We calculate the lattice parameter a and elastic constant C11 of 7 crystals of the Cu3Au type with MACE-MPA-0, using MACE 0.3.16, and collect the results in the table below.

```
crystal   a (Å)  C11 (GPa)
Co3Mo    3.5851      347.8
Ni3Pt    3.6555      292.2
NbRh3    3.9110      411.8
AgMo3    3.9949      269.4
Ti3Pd    4.0282      103.4
ScGa3    4.1262      134.5
LaPb3    4.9578       66.8
```

Crystals with a larger lattice parameter a mostly have a lower elastic constant C11. A case that does not fit is the comparison of NbRh3 (lattice parameter a 3.9110 Å, elastic constant C11 411.8 GPa) with Co3Mo (lattice parameter a 3.5851 Å, elastic constant C11 347.8 GPa), where the larger lattice parameter a is accompanied by a higher elastic constant C11. Close values of the lattice parameter a (3.9949 Å for AgMo3, 4.0282 Å for Ti3Pd) do not bring close values of the elastic constant C11, which are 269.4 GPa and 103.4 GPa.